Calculated mean nearest-neighbour distance and band gap for crystals of four elements

Quantum ESPRESSO calculations at the PBE level gave the mean nearest-neighbour distance and band gap of the 15 crystals of four elements listed here. Unlike the other columns, the mean atomic mass follows directly from the formula.

| crystal | structure | mean nearest-neighbour distance (Å) | band gap (eV) | mean atomic mass (u) |
|---|---|---|---|---|
| Cs2Rb2PBr | R-3m | 3.51 | 0.0 | 91.27 |
| LiSnTeSe | R3m | 2.86 | 0.0 | 83.06 |
| CuAuHgI4 | P222 | 2.69 | 0.4 | 138.39 |
| Zn2Pb3Se2S3 | R3m | 2.63 | 0.3 | 100.65 |
| CdCu2SiTe4 | I-42m | 2.62 | 0.3 | 97.25 |
| Hf2NbMoSi4 | Pmmm | 2.61 | 0.0 | 82.27 |
| TiTaNbCo9 | P4mm | 2.54 | 0.0 | 71.01 |
| Zn3Cd3Se5S | P3m1 | 2.52 | 0.6 | 80.02 |
| TiSi2Ge4Sn | P-42m | 2.47 | 0.0 | 64.16 |
| CoNiPtSi6 | Imm2 | 2.35 | 0.0 | 53.47 |
| ScGaIn2N4 | Cmmm | 2.23 | 0.5 | 50.04 |
| SrTi2PbO6 | I-42m | 2.12 | 1.9 | 48.65 |
| Na2NbSbO6 | R3 | 2.05 | 2.7 | 35.66 |
| KYTi2O6 | Amm2 | 2.01 | 2.3 | 31.97 |
| TiSi2SnO8 | Pmmm | 1.86 | 1.4 | 29.23 |

The mean nearest-neighbour distance is largest for Cs2Rb2PBr (3.51 Å) and smallest for TiSi2SnO8 (1.86 Å). Where the mean nearest-neighbour distance is larger, the mean atomic mass is mostly higher as well. One exception: Cs2Rb2PBr has a larger mean nearest-neighbour distance than CuAuHgI4 (3.51 Å against 2.69 Å), while its mean atomic mass is lower (91.27 u against 138.39 u).